Calculated elastic constant C13, elastic constant C12 and longitudinal speed of sound for crystals that contain copper

This table covers 16 crystals that contain copper. Their elastic constant C13, elastic constant C12 and longitudinal speed of sound were calculated in VASP 6.6.1 at the PBEsol level.

```
crystal	C13 (GPa)	C12 (GPa)	longitudinal speed of sound (km/s)
NbCu2Pt (P4/mmm)	166.54	229	4.3
Al2CuPt (P4/mmm)	158.63	86	5.0
CuRu3 (P-6m2)	158.51	185	6.3
TiCuW (P4/nmm)	130.08	151	5.3
Cu7AgO4 (R-3m)	113.52	133	4.3
GaCu2BS4 (I-42m)	84.77	86	6.2
CuPdSn2 (P-3m1)	80.03	99	4.1
CuBSe2 (I-42d)	77.88	77	5.4
LaCuSb2 (P4/nmm)	60.46	48	4.0
Ga2CuSbS2 (I-4m2)	55.96	36	4.7
CuCl (wurtzite)	53.16	53	4.1
InCuPb2 (P4/mmm)	51.04	55	2.6
In2CuSbS2 (I-4m2)	50.20	36	4.0
Sr2NiCuSb2 (P-6m2)	29.85	58	4.1
CuTeCN (R3m)	24.88	28	3.9
Li2CuBr3 (P-3m1)	24.35	29	3.5
```

Of all entries, CuRu3 has the highest longitudinal speed of sound, at 6.3 km/s, and InCuPb2 the lowest, at 2.6 km/s. Crystals with a higher elastic constant C13 tend to have a higher longitudinal speed of sound as well. NbCu2Pt runs against this trend: its elastic constant C13 is higher than that of GaCu2BS4 (166.54 GPa against 84.77 GPa), yet its longitudinal speed of sound, at 4.3 km/s, is lower than the 6.2 km/s of GaCu2BS4. Another exception is Cu7AgO4. Compared with CuBSe2, it has a higher elastic constant C13, 113.52 GPa against 77.88 GPa, yet a longitudinal speed of sound that is lower, 4.3 km/s against 5.4 km/s.